## Table of minimum direct gaps for crystals that contain barium

The following values of minimum direct gaps for 16 crystals that contain barium are calculated, not measured. The calculations used PBE as implemented in SIESTA 5.4.2. These calculations start from structures that had already been relaxed with PBEsol. Mean atomic masses are taken from the chemical formula rather than from the calculations.

```
crystal         structure  minimum direct gap (eV)  mean atomic mass (u)
BaTiAl2O6             R32                    1.669                    34
Ba3P6N8O6             P-3                    4.836                    35
BaTi2SnO6           Fm-3m                    1.601                    45
Ba4Ti3O10            Cmce                    2.071                    50
BaCaSn2O6            Amm2                    1.676                    51
BaP2C                R-3m                    0.672                    53
Ba2TiSnO6            Amm2                    2.458                    54
Ba2ZrSnO6           Fm-3m                    4.068                    58
Ba2HfTiO6           Fm-3m                    2.435                    60
Ba3SrZr2Hf2O12       I4mm                    3.318                    62
BaZr2PbO6              Pm                    3.466                    62
BaZr2PbO6            Pmm2                    3.399                    62
BaHfCl2O2            P4mm                    2.015                    70
Ba2TaBiO6             R-3                    2.576                    76
Ba2Bi2Se3O2          C2/m                    1.460                   107
BaHfTe3              Pnma                    0.189                   140
```

Of the crystals listed, Ba3P6N8O6 has the largest minimum direct gap (4.836 eV) and BaHfTe3 the smallest (0.189 eV). No clear trend links the minimum direct gap to the mean atomic mass among these crystals. Splitting the table, the 4 crystals that contain zirconium give a mean minimum direct gap of 3.563 eV, while the others give 1.972 eV.